We report the effective hole mass and minimum direct gap of 18 crystals of four elements, calculated at the LAK level with VASP. The geometries used here were obtained from earlier relaxations with PBEsol. The mean atomic mass is not a calculated quantity but follows directly from the chemical formula.

| crystal | structure | mean atomic mass (u) | hole mass (mₑ) | minimum direct gap (eV) |
|---|---|---|---|---|
| Ge4PbTe3Se2 | Cm | 104 | 0.068 | 0.49 |
| K2SnPbO3 | C2 | 65 | 0.264 | 1.53 |
| AlGaAsP | Pmc2_1 | 51 | 0.330 | 2.02 |
| Y6ScAlN8 | P2/m | 45 | 0.410 | 0.80 |
| HfTiSn2O6 | Amm2 | 56 | 0.520 | 2.35 |
| Sc2AlIn2N5 | R3m | 42 | 0.602 | 2.28 |
| Ti2SnPb3O9 | P4mm | 65 | 0.632 | 2.66 |
| ScAlGaN3 | P3m1 | 31 | 0.736 | 2.73 |
| YScGaN3 | P3m1 | 41 | 0.753 | 2.43 |
| Al2GaInN4 | P3m1 | 37 | 0.775 | 2.00 |
| ZrTiGe2O6 | R3m | 38 | 1.420 | 2.93 |
| KAgH2O2 | Pma2 | 30 | 1.552 | 1.90 |
| YAlGa2N4 | Pm | 39 | 1.633 | 2.67 |
| CaH12Cl2O6 | P321 | 10 | 1.827 | 5.60 |
| Mg2HfSnO6 | R3 | 44 | 1.931 | 4.51 |
| Sc2Al3In3O12 | R3 | 35 | 3.640 | 4.13 |
| SrLa2TiO6 | R32 | 51 | 3.703 | 2.47 |
| Sc2SnPbO6 | R-3 | 51 | 5.715 | 3.92 |

Values of the effective hole mass range from 0.068 mₑ for Ge4PbTe3Se2 to 5.715 mₑ for Sc2SnPbO6. On the whole, the data show a positive tendency, with a larger minimum direct gap mostly found alongside a larger effective hole mass. Comparing KAgH2O2 with Ti2SnPb3O9 illustrates a departure from the trend. With an effective hole mass of 1.552 mₑ against 0.632 mₑ, KAgH2O2 might be expected to follow the pattern, yet its minimum direct gap of 1.90 eV is smaller than the 2.66 eV found for Ti2SnPb3O9. A further exception is found for SrLa2TiO6 and ZrTiGe2O6: SrLa2TiO6 has the larger effective hole mass of the two (3.703 mₑ against 1.420 mₑ), yet its minimum direct gap (2.47 eV) is smaller than that of ZrTiGe2O6 (2.93 eV). The 10 crystals that contain oxygen have a mean effective hole mass of 2.120 mₑ, compared with 0.663 mₑ for the remainder.

Calculations of this kind do not establish whether all of these crystals can be synthesised, and some exist only on paper.